For 13 crystals that contain zinc, the band gap, mean nearest-neighbour distance and formation energy were calculated in VASP with r2SCAN. The results are tabulated here. The mean atomic mass is not a calculated result. It follows from the formula.

```
crystal             band gap (eV)  mean nearest-neighbour distance (Å)  mean atomic mass (u)  formation energy (eV/atom)
Mg3ZnO4 (Cmmm)                4.2                                 2.10                  25.3                      −2.672
Mg3ZnCl8 (P1)                 5.6                                 2.31                  35.2                      −1.877
ZnS (NiAs type)               0.8                                 2.54                  48.7                      −0.643
MgZn3 (P6_3/mmc)              0.0                                 2.71                  55.1                      −0.057
ZnFe5 (Cmmm)                  0.0                                 2.47                  57.4                       0.010
Mg2Zn3Se4S (R3m)              2.3                                 2.44                  59.3                      −1.119
ZnAg (Fd-3m)                  0.0                                 2.74                  86.6                       0.025
MgZn2Te3 (Imm2)               2.1                                 2.67                  89.6                      −0.718
Ba2ZnWSe6 (Fm-3m)             0.0                                 2.73                  99.8                      −1.042
ZnGa2Te4 (I-4)                1.5                                 2.64                 102.2                      −0.470
Zn2SnPbSb2As2 (P1)            0.0                                 2.58                 106.3                      −0.092
ZnInAgTe3 (Cm)                0.5                                 2.69                 111.8                      −0.424
ZnCdHg4Te3Se3 (Cm)            0.0                                 2.67                 133.3                      −0.345
```

Of all entries, ZnAg shows the largest mean nearest-neighbour distance (2.74 Å) and Mg3ZnO4 the smallest mean nearest-neighbour distance (2.10 Å). A larger band gap mostly goes with a smaller mean nearest-neighbour distance in this table. MgZn2Te3 runs against this: its band gap is larger than that of ZnFe5 (2.1 eV against 0.0 eV), yet its mean nearest-neighbour distance is larger (2.67 Å against 2.47 Å).